**Minimum direct gap, ionisation energy and electron affinity in a set of films that contain tellurium**

Here I have collected minimum direct gap, ionisation energy and electron affinity for 16 films that contain tellurium. All values were calculated with HSEsol, using VASP. Before these calculations, all structures were relaxed with PBE.

| crystal | crystal structure | film | minimum direct gap (eV) | ionisation energy (eV) | electron affinity (eV) |
|---|---|---|---|---|---|
| NaAuTe(11-20) | P6_3/mmc | 4.7 Å | 1.203 | 4.109 | 2.906 |
| Na4MgTe2Cl2(100) | I4/mmm | 8.8 Å | 2.300 | 4.812 | 2.898 |
| SnPbTeS(11-20) | R3m | 11.0 Å | 1.024 | 4.835 | 3.981 |
| GeSnSb2Te5(010) | Cm | 12.4 Å | 0.786 | 4.868 | 4.082 |
| GeTe(11-20) | R3m | 8.5 Å | 1.273 | 5.107 | 4.103 |
| Ge2SnTeSe2(11-20) | P3m1 | 6.2 Å | 1.308 | 5.222 | 4.236 |
| Pb2TeSe(11-20) | R-3m | 9.0 Å | 1.537 | 5.248 | 3.733 |
| Sb2Te2Se(010) | Cm | 8.4 Å | 1.551 | 5.380 | 3.988 |
| ZnHg2Te3(010) | Imm2 | 6.9 Å | 1.599 | 5.597 | 3.999 |
| HgTe(110) | zinc blende | 4.7 Å | 1.903 | 5.597 | 3.695 |
| Hg2TeSe(11-20) | P3m1 | 9.1 Å | 1.297 | 5.856 | 4.565 |
| ZnTe(11-20) | wurtzite | 8.7 Å | 2.792 | 5.979 | 3.188 |
| HgZnTe2(11-20) | P3m1 | 4.5 Å | 2.717 | 6.046 | 3.329 |
| Cd2TeSe(11-20) | P3m1 | 11.3 Å | 1.936 | 6.056 | 4.120 |
| MgTe(10-10) | NiAs type | 7.3 Å | 2.559 | 6.168 | 3.976 |
| LiGaTe2(110) | I-42d | 9.1 Å | 2.683 | 6.207 | 3.655 |

There is a tendency for ionisation energy and minimum direct gap to go up together, with some exceptions. The tendency does not hold for Hg2TeSe(11-20) and Na4MgTe2Cl2(100). Although Hg2TeSe(11-20) has the higher ionisation energy, 5.856 eV compared with 4.812 eV, its minimum direct gap of 1.297 eV is smaller than the 2.300 eV of Na4MgTe2Cl2(100).